Below are the elastic constant C12 and shear modulus of 7 crystals that contain copper. None of these values is measured: each was calculated with PET-OMAD-S, using UPET 0.3.1.

```
crystal     structure  C12 (GPa)  shear modulus (GPa)
YCuAsP         P4/nmm         68                 58.7
InCuSn           P4mm         49                  4.8
Al3Cu3Ir2       P-6m2        174                 40.0
SrCuO2         P4/mmm        126                 65.6
CuAu3      Cu3Au type        139                 34.6
Al2NiCu       Heusler        131                 46.3
HfTaCu2         P-6m2        141                 21.0
```

SrCuO2 has the highest shear modulus in the table, at 65.6 GPa, whereas the lowest shear modulus belongs to InCuSn, at 4.8 GPa. Knowing the elastic constant C12 of a crystal in this table tells us little about its shear modulus.